Computed gap between filled and empty levels, distance to the site's neighbours, change in volume per atom and maximum atomic spin moment of carbon-doped crystals

We run PBEsol calculations in the unnamed code on 8 carbon-doped crystals and collect their gap between filled and empty levels, distance to the site's neighbours, change in volume per atom and maximum atomic spin moment in the table below.

| crystal | crystal structure | defect | gap between filled and empty levels (eV) | mean distance to neighbours (Å) | change in volume (%) | max. spin moment of an atom (μB) |
|---|---|---|---|---|---|---|
| Si2GeN4 | Pm | C-doped, cell of 28 atoms | 0.4 | 1.8231 | 1.28 | 0.360 |
| CdSiN2 | Pna2_1 | C-doped, cell of 32 atoms | 0.0 | 1.8357 | 0.87 | 0.293 |
| SiGe5N8 | Cc | C-doped, cell of 28 atoms | 1.0 | 1.8972 | 0.79 | 0.432 |
| Ge3N4 | I-43d | C-doped, cell of 28 atoms | 0.7 | 1.9016 | 1.05 | 0.398 |
| InAlN2 | Cm | C-doped, cell of 36 atoms | 0.0 | 2.0555 | 0.77 | 0.297 |
| MgGeN2 | Pna2_1 | C-doped, cell of 32 atoms | 0.5 | 2.0610 | 1.10 | 0.377 |
| Ta2O5 | Cmmm | C-doped, cell of 28 atoms | 0.6 | 2.0827 | 0.20 | 0.996 |
| YScInN3 | I4mm | C-doped, cell of 30 atoms | 0.0 | 2.3490 | 0.86 | 0.287 |

Maximum atomic spin moment and gap between filled and empty levels tend to move together here: a larger maximum atomic spin moment usually comes with a larger gap between filled and empty levels. Compare C-doped Ta2O5 with C-doped SiGe5N8. With 0.996 μB against 0.432 μB, C-doped Ta2O5 has the larger maximum atomic spin moment, yet its gap between filled and empty levels of 0.6 eV comes out smaller than the 1.0 eV we find for C-doped SiGe5N8. The 4 crystals that contain germanium have a mean gap between filled and empty levels of 0.7 eV, and the others have one of 0.1 eV.